**Density of states near the Fermi level and Fermi velocity of crystals that contain tellurium**

We calculated the density of states near the Fermi level and Fermi velocity of 7 crystals that contain tellurium with LDA, using Elk 10.4.9. The results are collected in the table. We did not relax the structures again. They had been relaxed earlier with r2SCAN. The column for mean atomic mass came from the formula alone, not from the calculations.

| crystal | structure | DOS within 0.2 eV of the Fermi level (states/eV per atom) | mean Fermi velocity (×10⁵ m/s) | mean atomic mass (u) |
|---|---|---|---|---|
| PtTe | NiAs type | 0.56 | 6.58 | 161 |
| PdTe | NiAs type | 0.49 | 5.88 | 117 |
| ZnPtTeSe | P4/mmm | 0.35 | 9.53 | 117 |
| AsTe2 | CdI2 type | 0.66 | 9.44 | 110 |
| YTe | rock salt | 0.61 | 7.48 | 108 |
| NiTe2 | CdI2 type | 0.58 | 5.40 | 105 |
| FeTe | NiAs type | 1.19 | 2.71 | 92 |

On the whole, the mean atomic mass tended to be lower where the density of states near the Fermi level was higher. The trend did not hold for AsTe2 and NiTe2: AsTe2 had the higher density of states near the Fermi level (0.66 states/eV per atom, against 0.58 states/eV per atom for NiTe2), but its mean atomic mass, 110 u, was higher than that of NiTe2, 105 u.